# Mean nearest-neighbour distance and density of crystals of space group Cm that contain lead

For 14 crystals of space group Cm that contain lead, we calculated the mean nearest-neighbour distance and density. The calculations used r2SCAN and were carried out in the unnamed code. The mean atomic mass is not a computed result. It follows directly from each formula.

| crystal | mean nearest-neighbour distance (Å) | density (g/cm³) | mean atomic mass (u) |
|---|---|---|---|
| HgSnPb2 | 3.192 | 10.6 | 183 |
| GePb3TeSe3 | 2.819 | 7.2 | 132 |
| Ge2Pb3C | 2.488 | 7.9 | 130 |
| Ge2Pb2C | 2.297 | 7.8 | 114 |
| Zn2PbTe2Se | 2.637 | 6.0 | 112 |
| SiPb6C5 | 2.074 | 8.4 | 111 |
| Pb4Se5S3 | 2.748 | 6.4 | 110 |
| SiGe2Pb | 2.484 | 6.1 | 95 |
| CdAg2PbTeS3 | 2.575 | 5.8 | 95 |
| Si5Sn2Pb | 2.491 | 4.7 | 73 |
| Si3Ge4SnPbC | 2.287 | 5.5 | 71 |
| Si5GeSnPb | 2.459 | 4.6 | 67 |
| Ti2SnPb3O9 | 2.022 | 8.3 | 65 |
| ZrTi2Pb3O9 | 2.006 | 7.8 | 64 |

- Look down the table, and a pattern appears. A higher mean atomic mass generally goes with a larger mean nearest-neighbour distance.
- The tendency does not hold for Ge2Pb2C and CdAg2PbTeS3. Of the two, Ge2Pb2C has the higher mean atomic mass, at 114 u compared with 95 u. But its mean nearest-neighbour distance of 2.297 Å is smaller than the 2.575 Å of CdAg2PbTeS3.
- One more pair runs against the pattern, Ge2Pb3C and Pb4Se5S3. Of the two, Ge2Pb3C has the higher mean atomic mass, 130 u against 110 u. Its mean nearest-neighbour distance is still smaller, at 2.488 Å compared with 2.748 Å for Pb4Se5S3.